Here we look at 9 crystals of three elements. Their effective hole mass and band gap were calculated with PBE+D3 in Quantum ESPRESSO and are given in the table. We took the crystal structures as relaxed beforehand with PBE.

```
crystal	hole mass (mₑ)	band gap (eV)
GaIn5P6 (P3m1)	0.120	0.4
GaInP2 (P-4m2)	0.143	0.7
Si4SnC5 (P3m1)	0.600	0.9
Zn4CdSe5 (I-4m2)	0.203	0.9
MgSiAs2 (Pna2_1)	0.273	1.4
AlInP2 (P-4m2)	0.242	1.5
MgZnSe2 (R3m)	0.321	1.5
Zn4CdS5 (I-4m2)	0.361	1.7
Al3InN4 (Pm)	0.685	2.0
```

On the whole, the band gap goes up with the effective hole mass: where the effective hole mass is larger, the band gap tends to be larger too. Si4SnC5 and AlInP2 go against this. Although Si4SnC5 has the larger effective hole mass of the two, 0.600 mₑ against 0.242 mₑ, its band gap is smaller, 0.9 eV against 1.5 eV. Al3InN4 has the largest band gap here, 2.0 eV, while GaIn5P6 has the smallest band gap, 0.4 eV.